## Results for point defects in crystals that contain oxygen: change in volume per atom, maximum gap near the Fermi level and distance to the site's neighbours

This table gives computed change in volume per atom, maximum gap near the Fermi level and distance to the site's neighbours for 10 point defects in crystals that contain oxygen. The calculations used r2SCAN+D3(BJ)-ATM as implemented in the unnamed plane-wave code.

```
crystal	crystal structure	defect	change in volume (%)	max. gap near the Fermi level (eV)	mean distance to neighbours (Å)
Sr2TaAlO6	Fm-3m	16.7% S	28.348	4.006	2.531
LaTaO4	Cmc2_1	12.5% Se	12.683	2.281	2.712
LiNbO2	P6_3/mmc	P-doped, cell of 32 atoms	5.474	1.469	2.314
CdSnO3	Pnma	25% Bi	4.134	1.056	2.195
ZnGeO3	R3c	In-doped, cell of 40 atoms	3.416	2.124	2.069
LaGaO3	R-3c	Ge-doped, cell of 30 atoms	1.611	3.237	1.997
SiO2	P4_2/mnm	B-doped, cell of 24 atoms	1.421	6.150	1.917
SrTiO3	cubic perovskite	Ta-doped, cell of 40 atoms	1.399	2.451	1.962
Al3InO6	R3	Ga-doped, cell of 40 atoms	0.636	4.383	1.990
ZnO	R3m	6.25% N	-0.121	0.991	1.927
```

A larger change in volume per atom usually goes with a larger distance to the site's neighbours in this set. Compare B-doped SiO2 with Ga-doped Al3InO6. The change in volume per atom is larger for B-doped SiO2 (1.421 % against 0.636 %). The distance to the site's neighbours is smaller for B-doped SiO2 (1.917 Å against 1.990 Å). LaTaO4 with 12.5% Se has the largest distance to the site's neighbours in the table, at 2.712 Å. B-doped SiO2 has the smallest, at 1.917 Å.